### Arsenic vacancies in crystals that contain arsenic and their density of states near the Fermi level and maximum shift of a host atom

The following table holds calculated density of states near the Fermi level and maximum shift of a host atom for 9 arsenic vacancies in crystals that contain arsenic. VASP was used with PBE for all of them.

| crystal | crystal structure | defect | DOS within 0.4 eV of the Fermi level (states/eV per atom) | max. shift of a host atom (Å) |
|---|---|---|---|---|
| Ag3As | P6_3/mmc | As vacancy, cell of 23 atoms | 0.3 | 0.060 |
| La2AlCo2As | P4mm | As vacancy, cell of 23 atoms | 0.9 | 0.114 |
| CoNiSi2As2 | R3m | As vacancy (next to 3 Co, 1 Ni and 6 Si), cell of 23 atoms | 0.5 | 0.180 |
| WMoAsP3 | Cm | As vacancy, cell of 35 atoms | 0.4 | 0.197 |
| Zr5Bi3As | P6_3/mcm | As vacancy, cell of 35 atoms | 0.6 | 0.203 |
| MnCuAs | P4/nmm | As vacancy, cell of 23 atoms | 0.4 | 0.294 |
| LaSb2As3 | P-6m2 | As vacancy (next to 3 La and 3 Sb), cell of 23 atoms | 0.5 | 0.415 |
| SrPd2As2 | I4/mmm | As vacancy, cell of 24 atoms | 0.5 | 0.496 |
| SrNi2As2 | I4/mmm | As vacancy, +3% biaxial strain in the (001) plane, cell of 24 atoms | 0.6 | 0.599 |

The maximum shift of a host atom does not tell us much about the density of states near the Fermi level here. The maximum shift of a host atom ranges from 0.060 Å for the As vacancy in Ag3As to 0.599 Å for the As vacancy in SrNi2As2.